# Computed volume per atom and density for crystals of two elements

The table lists the volume per atom and density of 11 crystals of two elements, calculated with HSE06 in the unnamed code. Unlike the other columns, the mean atomic mass is determined by the formula alone.

| crystal | structure | mean atomic mass (u) | volume per atom (Å³) | density (g/cm³) |
|---|---|---|---|---|
| SiS2 | C222_1 | 30.7 | 24.2 | 2.110 |
| GeO2 | P4_12_12 | 34.9 | 15.6 | 3.708 |
| TeS3 | R-3c | 55.9 | 20.7 | 4.489 |
| Ga2O3 | C2/m | 37.5 | 10.5 | 5.910 |
| La2O3 | P-3m1 | 65.2 | 16.3 | 6.626 |
| SnSb | Pmma | 120.2 | 28.0 | 7.132 |
| NbAs | I4_1md | 83.9 | 17.2 | 8.080 |
| WAs2 | C2/m | 111.2 | 16.7 | 11.071 |
| In3Ir2 | P-3m1 | 145.8 | 19.3 | 12.526 |
| Pd3Pt | I4/mmm | 128.6 | 14.9 | 14.317 |
| Pt2Si | P-62m | 139.4 | 14.4 | 16.073 |

Crystals with a higher mean atomic mass tend to have a higher density as well. The tendency does not hold for TeS3 compared with Ga2O3. Although the mean atomic mass of TeS3 is higher, 55.9 u as opposed to 37.5 u, its density of 4.489 g/cm³ is lower than the 5.910 g/cm³ of Ga2O3. In comparison with Ga2O3, the crystal TeS3 has heavier atoms yet a lower density. The reason is the volume per atom: 20.7 Å³ for TeS3 and 10.5 Å³ for Ga2O3.